### Computed densities of states near the Fermi level across crystals that contain silicon

Using SIESTA 5.4.2 with AM05, the densities of states near the Fermi level were calculated for 15 crystals that contain silicon, and the table below gives the values. Relaxed structures were taken from a prior step with r2SCAN. As for the mean atomic mass, it follows from the formula rather than from the calculations.

```json
[
  {"crystal": "Ti3W3Si4", "structure": "Amm2", "mean atomic mass (u)": 81, "DOS within 0.2 eV of the Fermi level (states/eV per atom)": 0.650},
  {"crystal": "PdPtSiGe", "structure": "Pm", "mean atomic mass (u)": 101, "DOS within 0.2 eV of the Fermi level (states/eV per atom)": 0.261},
  {"crystal": "TiMoSiC", "structure": "R3m", "mean atomic mass (u)": 46, "DOS within 0.2 eV of the Fermi level (states/eV per atom)": 0.771},
  {"crystal": "NbWSi4", "structure": "C2/m", "mean atomic mass (u)": 65, "DOS within 0.2 eV of the Fermi level (states/eV per atom)": 0.259},
  {"crystal": "ZrMoSi", "structure": "P-62m", "mean atomic mass (u)": 72, "DOS within 0.2 eV of the Fermi level (states/eV per atom)": 1.054},
  {"crystal": "TiWSiC", "structure": "R3m", "mean atomic mass (u)": 68, "DOS within 0.2 eV of the Fermi level (states/eV per atom)": 0.730},
  {"crystal": "HfV2SiC4", "structure": "P3m1", "mean atomic mass (u)": 45, "DOS within 0.2 eV of the Fermi level (states/eV per atom)": 0.662},
  {"crystal": "TiTaSiC", "structure": "R3m", "mean atomic mass (u)": 67, "DOS within 0.2 eV of the Fermi level (states/eV per atom)": 0.588},
  {"crystal": "HfTa2Nb2Si5", "structure": "R3m", "mean atomic mass (u)": 87, "DOS within 0.2 eV of the Fermi level (states/eV per atom)": 0.529},
  {"crystal": "HfCoNiSi2", "structure": "Cccm", "mean atomic mass (u)": 70, "DOS within 0.2 eV of the Fermi level (states/eV per atom)": 0.594},
  {"crystal": "TiCrSiC", "structure": "R3m", "mean atomic mass (u)": 35, "DOS within 0.2 eV of the Fermi level (states/eV per atom)": 0.946},
  {"crystal": "CoSi", "structure": "NiAs type", "mean atomic mass (u)": 44, "DOS within 0.2 eV of the Fermi level (states/eV per atom)": 0.499},
  {"crystal": "Si3Ge2PbC2", "structure": "Cmm2", "mean atomic mass (u)": 58, "DOS within 0.2 eV of the Fermi level (states/eV per atom)": 0.266},
  {"crystal": "Ti2V2PdSi3", "structure": "Pm", "mean atomic mass (u)": 49, "DOS within 0.2 eV of the Fermi level (states/eV per atom)": 0.739},
  {"crystal": "HfSi3Ge2C2", "structure": "Cmm2", "mean atomic mass (u)": 54, "DOS within 0.2 eV of the Fermi level (states/eV per atom)": 0.253}
]
```

Among these crystals, the highest density of states near the Fermi level belongs to ZrMoSi (1.054 states/eV per atom) and the lowest density of states near the Fermi level to HfSi3Ge2C2 (0.253 states/eV per atom). Judging from these values, mean atomic mass and density of states near the Fermi level are not related in any evident manner. Averaged over the 3 crystals that contain germanium, the density of states near the Fermi level is 0.260 states/eV per atom. For the remaining crystals the mean is 0.668 states/eV per atom. The density of states near the Fermi level decreases steadily through TiCrSiC 0.946 states/eV per atom, TiMoSiC 0.771 states/eV per atom, TiWSiC 0.730 states/eV per atom, where a single element descends its group. Calculations of this kind do not show whether all of these crystals can be made, and some of them exist only on paper.